Here we collect the Young's modulus and transverse speed of sound of 16 crystals of space group P-6m2. Every value was calculated with MACE-MPA-0, using MACE 0.3.16.

| crystal | Young's modulus (GPa) | transverse speed of sound (km/s) |
|---|---|---|
| Y2Te2O | 18 | 1.077 |
| Mn2CdTe3 | 34 | 1.388 |
| AgAu2Sn3 | 35 | 1.123 |
| Ge3Pb | 46 | 1.651 |
| Mg2ZnCdAgAu | 50 | 1.537 |
| LaYAu2O4 | 77 | 1.893 |
| In2Ni3Ag | 107 | 2.224 |
| In2Ni3Pd | 109 | 2.212 |
| In2Ni3Sn | 125 | 2.425 |
| CoCu3 | 134 | 2.374 |
| MnAlIn2O6 | 179 | 3.418 |
| TaNb3C4 | 210 | 3.072 |
| Fe2SiGe | 227 | 3.723 |
| Ti4CrAlN2 | 231 | 4.375 |
| CuRu5 | 375 | 3.574 |
| IrRu7 | 534 | 3.984 |

If you sort the crystals by Young's modulus, the transverse speed of sound generally climbs along with it, if not at every single step. Not all crystals follow this pattern. The Young's modulus is higher for AgAu2Sn3 (35 GPa) than for Mn2CdTe3 (34 GPa), whereas the transverse speed of sound of AgAu2Sn3 (1.123 km/s) is lower than that of Mn2CdTe3 (1.388 km/s).

Keep in mind that these calculations say nothing about whether every crystal here can be made, and some are known only on paper.